### Table of volume per atom and net spin moment per atom for crystals that contain germanium

The volume per atom and net spin moment per atom below were calculated for 9 crystals that contain germanium with PBEsol, using VASP. The mean atomic mass follows from the formula alone and was not calculated.

| crystal | volume per atom (Å³) | mean atomic mass (u) | net moment per atom (μB) |
|---|---|---|---|
| ZnCuGe2O6 (R3) | 9.867 | 37 | 0.1 |
| Co6Ni2Si3Ge (Pm) | 10.565 | 52 | 0.2 |
| MnCoNiGe (F-43m) | 11.510 | 61 | 1.1 |
| CoGe (R-3m) | 12.280 | 66 | 0.1 |
| Nd2HgGeO6 (P4/mmm) | 13.151 | 66 | 0.7 |
| CrGe2Se3 (Immm) | 20.240 | 72 | 0.7 |
| LaFeGe (P-62m) | 20.669 | 89 | 0.8 |
| Pr2Ge2Sn (P4/mbm) | 23.679 | 109 | 0.9 |
| Eu2AuGe (Heusler) | 24.179 | 143 | 3.4 |

Crystals with a larger volume per atom mostly have a higher mean atomic mass as well. The 3 crystals that contain cobalt have a mean volume per atom of 11.452 Å³, the others one of 18.631 Å³. Of all entries, Eu2AuGe has the largest volume per atom (24.179 Å³) and ZnCuGe2O6 the smallest volume per atom (9.867 Å³).

These calculations say nothing about whether each crystal can be made, and some of them have only been proposed on paper.